**Mean nearest-neighbour distance and surface energy across films with (10-10) faces**

The mean nearest-neighbour distance and surface energy shown below for 8 films with (10-10) faces were calculated with PBE, with every run done in Quantum ESPRESSO.

```
crystal         crystal structure    film  mean nearest-neighbour distance (Å)  surface energy (J/m²)
Ti(10-10)                     hcp   5.1 Å                                 2.74                  2.041
HfN(10-10)              NiAs type   5.5 Å                                 2.18                  1.931
BP(10-10)                wurtzite  16.6 Å                                 1.93                  1.477
NbMnP2(10-10)               P-3m1   5.7 Å                                 2.39                  1.384
Al(10-10)                P6_3/mmc   4.9 Å                                 2.76                  0.801
Au(10-10)                     hcp  10.1 Å                                 2.85                  0.683
Pb3Te2S(10-10)              P-3m1   7.8 Å                                 2.95                  0.315
K3I2Br(10-10)               P-3m1   4.3 Å                                 3.26                  0.191
```

On the whole, the higher the surface energy, the smaller the mean nearest-neighbour distance. Compare Ti(10-10) and BP(10-10). The surface energy of Ti(10-10) (2.041 J/m²) is higher than that of BP(10-10) (1.477 J/m²), but the mean nearest-neighbour distance of Ti(10-10) (2.74 Å) is larger than that of BP(10-10) (1.93 Å).